Table of density, mean nearest-neighbour distance, effective hole mass and band gap for crystals of space group P3m1 that contain selenium

For 9 crystals of space group P3m1 that contain selenium, the density, mean nearest-neighbour distance, effective hole mass and band gap were calculated with r2SCAN, using VASP, and are given below.

| crystal | density (g/cm³) | mean nearest-neighbour distance (Å) | hole mass (mₑ) | band gap (eV) |
|---|---|---|---|---|
| NaLiSe2 | 3.478 | 2.656 | 1.1 | 0.681 |
| BePb2SeS2 | 5.774 | 2.488 | 0.6 | 0.870 |
| Mg3TeSeS | 3.167 | 2.562 | 0.5 | 2.114 |
| Cd5PbSe3S3 | 5.314 | 2.605 | 0.5 | 1.343 |
| Cd6SeS5 | 4.860 | 2.558 | 0.4 | 1.256 |
| MgZn2SeS2 | 3.821 | 2.381 | 0.4 | 2.273 |
| Cd7HgSe8 | 5.788 | 2.660 | 0.3 | 0.633 |
| MgPb2Se2S | 6.840 | 2.885 | 0.2 | 0.649 |
| Cd4Hg2Se3S3 | 5.970 | 2.586 | 0.2 | 0.369 |

In most cases, a higher density went with a smaller band gap. The tendency did not hold for Cd5PbSe3S3 and NaLiSe2. Cd5PbSe3S3 had a density of 5.314 g/cm³ and a band gap of 1.343 eV, while NaLiSe2 had 3.478 g/cm³ and 0.681 eV, so the higher density came with the larger band gap. A mean density of 5.976 g/cm³ was found for the 3 crystals that contain lead, compared with 4.514 g/cm³ for the remaining ones. The calculated density was highest for MgPb2Se2S (6.840 g/cm³) and lowest for Mg3TeSeS (3.167 g/cm³).